### Nitrogen vacancies in crystals that contain nitrogen: maximum shift of a host atom, outward shift of the neighbours and defect formation energy

The table below gives the maximum shift of a host atom, outward shift of the neighbours and defect formation energy of 19 nitrogen vacancies in crystals that contain nitrogen. All values were obtained from SevenNet-l3i5 calculations carried out in SevenNet.

| crystal | crystal structure | defect | max. shift of a host atom (Å) | mean outward shift of neighbours (Å) | defect formation energy (eV) |
|---|---|---|---|---|---|
| Li4NF | I4_1/a | N vacancy, cell of 23 atoms | 0.53 | 0.19 | 3.7 |
| Ga2PN | P3m1 | N vacancy (site 1 of 3), cell of 35 atoms | 0.46 | 0.04 | 2.0 |
| Y3AlN4 | P-43m | N vacancy, cell of 31 atoms | 0.39 | 0.39 | 3.1 |
| Si2GeN4 | P2_1/m | N vacancy (site 2 of 4), cell of 27 atoms | 0.21 | -0.10 | 5.0 |
| Ga3In2N5 | R3m | N vacancy (site 1 of 5), cell of 29 atoms | 0.19 | -0.13 | 1.3 |
| MoN | P6_3mc | N vacancy (site 2 of 2), cell of 31 atoms | 0.19 | -0.11 | 1.9 |
| Ga5InN6 | P3m1 | N vacancy (site 5 of 6), cell of 35 atoms | 0.17 | -0.08 | 4.3 |
| GaAlN2 | P3m1 | N vacancy (next to 1 Al and 3 Ga), cell of 31 atoms | 0.17 | -0.12 | 4.8 |
| Y2InN3 | I4/mmm | N vacancy (next to 4 In and 2 Y), cell of 29 atoms | 0.16 | -0.01 | 0.4 |
| Sc3InN4 | C2/m | N vacancy (next to 6 Sc), cell of 31 atoms | 0.15 | 0.13 | 3.8 |
| ScN | rock salt | N vacancy, cell of 31 atoms | 0.13 | 0.13 | -0.5 |
| Al7GaN8 | Cm | N vacancy (site 5 of 8), cell of 31 atoms | 0.10 | -0.08 | 6.4 |
| Al2GaN3 | P3m1 | N vacancy (next to 4 Al), cell of 23 atoms | 0.10 | -0.04 | 6.4 |
| HfTiN | Cmmm | N vacancy (next to 2 Hf and 4 Ti), cell of 23 atoms | 0.09 | 0.06 | 4.3 |
| Si3N4 | P6_3/m | N vacancy (site 1 of 2), cell of 41 atoms | 0.08 | -0.08 | 3.0 |
| Ta3Nb2CN4 | P3m1 | N vacancy (site 4 of 4), cell of 39 atoms | 0.05 | 0.02 | 3.3 |
| Zr2Hf3N5 | R-3m | N vacancy (next to 3 Hf and 3 Zr), cell of 29 atoms | 0.05 | 0.00 | 3.1 |
| ZrHfN2 | P-3m1 | N vacancy (next to 6 Zr), cell of 31 atoms | 0.03 | 0.02 | 3.3 |
| HfNbCN | P4/mmm | N vacancy, +1.5% biaxial strain in the (001) plane, cell of 31 atoms | 0.01 | 0.00 | 3.4 |

The 4 crystals that contain aluminium have a mean defect formation energy of 5.2 eV, compared with 2.8 eV for the remainder. Within this set, the outward shift of the neighbours does not vary with the defect formation energy in any systematic way.

The defects are neutral, and their energies are for atoms exchanged with the pure elements.